### Sheets that contain titanium and their calculated ionisation energy and minimum direct gap

This table holds calculated values of the ionisation energy and minimum direct gap for 7 sheets that contain titanium, obtained with PBE+D3(BJ) in VASP.

| crystal | form | ionisation energy (eV) | minimum direct gap (eV) |
|---|---|---|---|
| TiCdCl6 | 2 layers | 7.8 | 2.0 |
| Hf3TiS8 | 3 layers | 6.2 | 0.6 |
| TiPtSnSe6 | 2 layers | 5.3 | 0.5 |
| TiS2 | 2 layers | 6.5 | 0.9 |
| TiSeS | single layer | 6.1 | 0.8 |
| TiSn4S10 | single layer | 6.4 | 1.0 |
| Ti2CO2 | single layer | 6.8 | 1.1 |

The table shows a general tendency for the minimum direct gap to increase along with the ionisation energy, although not in every case. The tendency does not hold for Hf3TiS8 and TiSeS. With 6.2 eV against 6.1 eV, Hf3TiS8 has the higher ionisation energy, yet its minimum direct gap is smaller: 0.6 eV against 0.8 eV. The minimum direct gap ranges from 0.5 eV for TiPtSnSe6 to 2.0 eV for TiCdCl6.